# Values of ionisation energy and electron affinity for sheets that contain selenium

The following table covers 16 sheets that contain selenium. It shows their calculated ionisation energy and electron affinity, obtained with PBE in GPAW. The crystal structures were relaxed beforehand with PBE+D3(BJ), a different method from the one used for these values.

```
crystal	form	ionisation energy (eV)	electron affinity (eV)
ZrHfSnSe6	2 layers	5.7	5.69
WMoTeSe3	2 layers	5.2	4.04
InSe	2 layers	5.4	4.32
WSeS	2 layers	4.5	3.40
Sc2CdSe4	parallel, Se over Sc	5.4	4.12
HfSn3Se8	2 layers	5.7	5.60
Bi2Te2Se	single layer	5.4	4.44
HfSeS	5 layers	5.7	5.10
BiSbSe2I2	2 layers	6.0	4.63
ZrSe2	2 layers	6.0	5.64
PtSnSe4	3 layers	5.2	4.88
BiSbTeSe2	3 layers	5.2	4.77
Sn3Se4S2	2 layers	5.8	5.07
Ga3InSe2S2	2 layers	5.5	3.95
MoSe2	turned 180°, Se over Mo	5.1	3.97
SnSe2	single layer	5.8	4.98
```

The electron affinity and the ionisation energy tend to move together. A crystal with a larger electron affinity usually has a higher ionisation energy as well. The tendency does not hold everywhere. Take PtSnSe4 and Ga3InSe2S2. The electron affinity of PtSnSe4 is 4.88 eV and that of Ga3InSe2S2 is 3.95 eV, so PtSnSe4 has the larger electron affinity. Even so, the ionisation energy of PtSnSe4 is lower than that of Ga3InSe2S2, 5.2 eV compared with 5.5 eV. The 3 crystals that contain hafnium have a mean electron affinity of 5.46 eV. For the rest, the mean is 4.48 eV. Of all the crystals here, ZrHfSnSe6 has the largest electron affinity, with 5.69 eV. The smallest electron affinity is found for WSeS, with 3.40 eV.